Table of maximum gap near the Fermi level and defect formation energy for point defects in crystals that contain aluminium

Here are maximum gap near the Fermi level and defect formation energy for 10 point defects in crystals that contain aluminium. The calculations used PBEsol and were carried out in Quantum ESPRESSO.

| crystal | crystal structure | defect | max. gap near the Fermi level (eV) | defect formation energy (eV) |
|---|---|---|---|---|
| AlGa2N3 | Imm2 | Al vacancy, cell of 29 atoms | 1.6 | 9.326 |
| Al2CS | R3m | Al vacancy (3-fold site), cell of 27 atoms | 0.3 | 6.061 |
| Al2GaN3 | Cm | N vacancy (site 2 of 6), cell of 35 atoms | 2.4 | 6.020 |
| LiAlO2 | R-3m | Li vacancy, cell of 27 atoms | 6.4 | 4.984 |
| YAlIn2O6 | R3 | In-on-Y antisite, cell of 40 atoms | 2.3 | 4.839 |
| Al4C3 | R-3m | C vacancy (5-fold site), +1.5% biaxial strain in the (0001) plane, cell of 48 atoms | 1.2 | 2.646 |
| AlSb | zinc blende | Sb-on-Al antisite, cell of 32 atoms | 0.3 | 1.953 |
| TaNb3Al4O16 | Immm | Nb-on-Al antisite (site 2 of 2), cell of 24 atoms | 1.6 | 1.402 |
| ScAl2N3 | Cm | Al-on-Sc antisite (site 2 of 2), cell of 36 atoms | 3.5 | 0.310 |
| AlGa2InP4 | I-42m | Al-on-Ga antisite, cell of 32 atoms | 1.4 | -0.375 |

The defect formation energy ranges from -0.375 eV for the Al-on-Ga antisite in AlGa2InP4 to 9.326 eV for the Al vacancy in AlGa2N3. In this table, defect formation energy and maximum gap near the Fermi level show no clear relation.